The table lists 6 crystals of space group R3m that contain arsenic with their formation energy, lattice parameter a and density, calculated with rSCAN in GPAW. Unlike the other columns, the mean atomic mass comes directly from the formula, not from the calculations.

```
crystal  formation energy (eV/atom)  a (Å)  density (g/cm³)  mean atomic mass (u)
Al2AsP                      -0.7029   3.94             3.07                 39.96
Ga2AsP                      -0.4809   3.94             4.69                 61.34
GaSbAs2                     -0.0445   3.97             4.74                 85.33
GaInAs2                     -0.3956   4.16             5.42                 83.60
In2AsP                      -0.3809   4.24             5.17                 83.88
AgAsO3                      -0.5801   5.68             5.34                 46.16
```

With lattice parameters a of 3.94 Å and 3.97 Å, Al2AsP and GaSbAs2 are almost equal in this respect. Their densities, 3.07 g/cm³ and 4.74 g/cm³, are not. The lattice parameter a and the density tend to rise together: a larger lattice parameter a usually means a higher density. For In2AsP and GaInAs2, the lattice parameter a is 4.24 Å and 4.16 Å, and the density is 5.17 g/cm³ and 5.42 g/cm³. Here the crystal with the larger lattice parameter a has the lower density, against the tendency. The 3 crystals that contain gallium have a mean lattice parameter a of 4.02 Å, the others one of 4.62 Å.